# Calculated density and formation energy for crystals that contain indium

This table covers 13 crystals that contain indium. For each crystal it gives density and formation energy. The values come from PBEsol calculations run in GPAW. Some of the crystals listed exist only on paper. These calculations cannot show whether all of them can be made.

\begin{tabular}{lrrr}
\hline
crystal & structure & density (g/cm³) & formation energy (eV/atom) \\
\hline
In2Ag3Au & P-6m2 & 11.2 & -0.10 \\
In2CuAgS4 & Ama2 & 4.9 & -0.43 \\
AlGaIn4Sb4As2 & Cm & 5.5 & -0.13 \\
GaIn2Bi3 & C222 & 9.2 & 0.01 \\
GaIn2As3 & Imm2 & 5.5 & -0.23 \\
In2CoAuSn6 & C2 & 8.7 & -0.12 \\
In4SbP3 & P-43m & 5.1 & -0.15 \\
Zr4AlIn & P-6m2 & 6.8 & -0.34 \\
K2LiInCl6 & P4/mmm & 2.6 & -1.61 \\
LaInTeS & R3m & 5.5 & -1.20 \\
InAg9Sn2 & P2 & 10.1 & -0.03 \\
GaIn3Sb2As2 & Pmm2 & 5.6 & -0.13 \\
InSb & Cmcm & 7.3 & -0.02 \\
\hline
\end{tabular}

For In2Ag3Au, the density is 11.2 g/cm³. No other crystal in the table reaches this value. At the other end, K2LiInCl6 has the lowest density, 2.6 g/cm³. The formation energy and the density mostly rise together. Where the formation energy is higher, the density is usually higher too. Compare AlGaIn4Sb4As2 with Zr4AlIn. The formation energy is −0.13 eV/atom for AlGaIn4Sb4As2 and −0.34 eV/atom for Zr4AlIn, so it is higher for AlGaIn4Sb4As2. The density is 5.5 g/cm³ for AlGaIn4Sb4As2 and 6.8 g/cm³ for Zr4AlIn, which is lower for AlGaIn4Sb4As2. Consider the 3 crystals that contain silver. Their density averages 8.7 g/cm³. The remaining crystals average 6.2 g/cm³.